Below we give the formation energy and volume per atom for 13 crystals of space group P-4m2, as calculated with PBEsol in VASP. We obtain the mean atomic mass from the chemical formula, not from the calculations.

| crystal | mean atomic mass (u) | formation energy (eV/atom) | volume per atom (Å³) |
|---|---|---|---|
| HfVO4 | 48.9 | -2.868 | 9.946 |
| ZrHf2TiO8 | 52.0 | -3.436 | 10.601 |
| Ta2GeSnO8 | 56.8 | -2.145 | 10.814 |
| Co3Ni3PtW | 91.5 | -0.049 | 11.481 |
| AlIn5N6 | 57.1 | -0.233 | 14.552 |
| TaSnC2 | 80.9 | 0.561 | 15.107 |
| ZrTiSi2O8 | 26.9 | -3.008 | 21.968 |
| Y2CuAuSb4 | 115.7 | -0.679 | 22.668 |
| CaAlIn | 60.6 | -0.354 | 23.463 |
| InAu2Sn2Sb | 144.7 | -0.122 | 24.702 |
| Ga3AgAs2Te2 | 90.3 | -0.237 | 26.156 |
| In3AgAs2Te2 | 107.2 | -0.201 | 30.560 |
| KIn3Sb2Te2 | 110.3 | -0.300 | 38.941 |

A higher mean atomic mass mostly goes with a larger volume per atom in this set. The trend does not hold for Ta2GeSnO8 and ZrTiSi2O8. Although the mean atomic mass of Ta2GeSnO8 is higher (56.8 u against 26.9 u), its volume per atom is smaller (10.814 Å³ against 21.968 Å³). Co3Ni3PtW and Ga3AgAs2Te2 show that a similar mean atomic mass (91.5 u, 90.3 u) does not imply a similar volume per atom (11.481 Å³, 26.156 Å³). For the 3 entries that contain tellurium, the average volume per atom comes to 31.886 Å³, while the remaining entries average 16.530 Å³. KIn3Sb2Te2 has the largest volume per atom in the table (38.941 Å³), and HfVO4 has the smallest volume per atom (9.946 Å³).